Calculated mean nearest-neighbour distance, ionisation energy, minimum direct gap and surface energy for 9 films that contain sulfur are given in the table. The calculations used LDA as implemented in CP2K.

\begin{tabular}{lrrrrrr}
\hline
crystal & crystal structure & film & mean nearest-neighbour distance (Å) & ionisation energy (eV) & minimum direct gap (eV) & surface energy (J/m²) \\
\hline
SnSO(001) & P2\_13 & 5.7 Å & 2.1438 & 6.00 & 0.42 & 0.54 \\
GaInSeS(100) & Pmn2\_1 & 3.9 Å & 2.4483 & 5.62 & 1.27 & 0.33 \\
NaBiS2(11-20) & R-3m & 4.0 Å & 2.5544 & 4.93 & 2.39 & 0.44 \\
SnPbTeS(11-20) & R3m & 4.3 Å & 2.6993 & 4.90 & 1.30 & 0.30 \\
ZnS(10-10) & wurtzite & 9.8 Å & 2.2460 & 5.94 & 2.26 & 0.60 \\
Pb2SeS(11-20) & R3m & 6.3 Å & 2.6380 & 4.66 & 0.93 & 0.60 \\
CdZnS2(11-20) & R3m & 3.9 Å & 2.3044 & 6.27 & 2.53 & 0.45 \\
CdS(10-10) & NiAs type & 9.9 Å & 2.6592 & 5.87 & 0.63 & 0.68 \\
PbS(001) & rock salt & 8.8 Å & 2.8089 & 4.55 & 0.76 & 0.40 \\
\hline
\end{tabular}

The highest ionisation energy in the table belongs to CdZnS2(11-20) (6.27 eV), and the lowest to PbS(001) (4.55 eV). On the whole, the mean nearest-neighbour distance runs against the ionisation energy: where the ionisation energy is higher, the mean nearest-neighbour distance is usually smaller.

Compare CdS(10-10) with NaBiS2(11-20). The ionisation energy is 5.87 eV for CdS(10-10) and 4.93 eV for NaBiS2(11-20), so it is higher for CdS(10-10), yet the mean nearest-neighbour distance of CdS(10-10), 2.6592 Å, is larger than the 2.5544 Å of NaBiS2(11-20). For the 3 crystals that contain lead, the ionisation energy averages 4.70 eV. The remaining crystals average 5.77 eV.